The work function, surface energy and mean nearest-neighbour distance of films that contain ruthenium from calculation

Below are the work function, surface energy and mean nearest-neighbour distance of 6 films that contain ruthenium. They were calculated, not measured. The method was PBE, and the program was VASP 6.6.1.

```
crystal	crystal structure	film	work function (eV)	surface energy (J/m²)	mean nearest-neighbour distance (Å)
TiRu(110)	CsCl type	4.4 Å	4.383	2.35	2.5275
TaAlRu2(110)	P4/mmm	4.4 Å	4.626	2.35	2.5797
AgIrRu2(110)	Pmmm	4.5 Å	4.958	1.70	2.5772
NiRuSiGe(001)	P2_1	14.3 Å	4.645	1.54	2.3862
NiRuSi4(100)	C2/m	12.5 Å	4.963	1.19	2.3411
MgRuN2(11-20)	R3m	4.9 Å	4.017	0.71	1.8968
```

The mean nearest-neighbour distance and the surface energy tend to rise together. This holds for most, though not necessarily all, entries. AgIrRu2(110) does not fit this pattern when set beside TiRu(110). Its mean nearest-neighbour distance is larger, 2.5772 Å against 2.5275 Å. Its surface energy is lower, 1.70 J/m² against 2.35 J/m².